Calculated density and volume per atom of crystals of space group P-3m1 that contain tin

For 12 crystals of space group P-3m1 that contain tin, the table lists density and volume per atom. These are calculated values, obtained with r2SCAN in VASP 6.6.1. I worked out the mean atomic mass from each formula, so it isn't a product of the calculations.

| crystal | density (g/cm³) | mean atomic mass (u) | volume per atom (Å³) |
|---|---|---|---|
| AgAuPd6Sn4 | 11.360 | 118.2 | 17.276 |
| Ag5AuSn6 | 8.682 | 120.7 | 23.088 |
| CoCuSn2 | 8.489 | 90.0 | 17.600 |
| Cu5PdSn6 | 8.349 | 94.7 | 18.836 |
| Sn2PbTe3 | 6.903 | 137.9 | 33.172 |
| Sn2PbSe3 | 6.747 | 113.6 | 27.958 |
| GeSn2Te3 | 6.303 | 115.5 | 30.421 |
| ZnSn2Se3 | 6.140 | 90.0 | 24.328 |
| Sn2PbS3 | 5.929 | 90.1 | 25.243 |
| Li2SnN2 | 5.332 | 32.1 | 10.003 |
| Ti6AlSn | 5.211 | 54.1 | 17.242 |
| Al2SnC2 | 4.720 | 39.3 | 13.841 |

- Sn2PbTe3 has the largest volume per atom in the table, at 33.172 Å³, and Li2SnN2 the smallest, at 10.003 Å³.
- The table suggests that the volume per atom tends to be larger in crystals whose mean atomic mass is higher, at least as a rule.
- AgAuPd6Sn4 has a higher mean atomic mass than ZnSn2Se3 (118.2 u against 90.0 u), but its volume per atom, 17.276 Å³, is smaller than that of ZnSn2Se3, 24.328 Å³.
- Likewise, Ag5AuSn6 has a mean atomic mass of 120.7 u and Sn2PbSe3 one of 113.6 u, so the mean atomic mass of Ag5AuSn6 is higher. Even so, the volume per atom of Ag5AuSn6 (23.088 Å³) is smaller than that of Sn2PbSe3 (27.958 Å³).
- The mean volume per atom is 28.791 Å³ for the 3 crystals that contain lead and 19.182 Å³ for all the others.
- Going down the group in the series Sn2PbS3 25.243 Å³, Sn2PbSe3 27.958 Å³, Sn2PbTe3 33.172 Å³, the volume per atom rises at every step.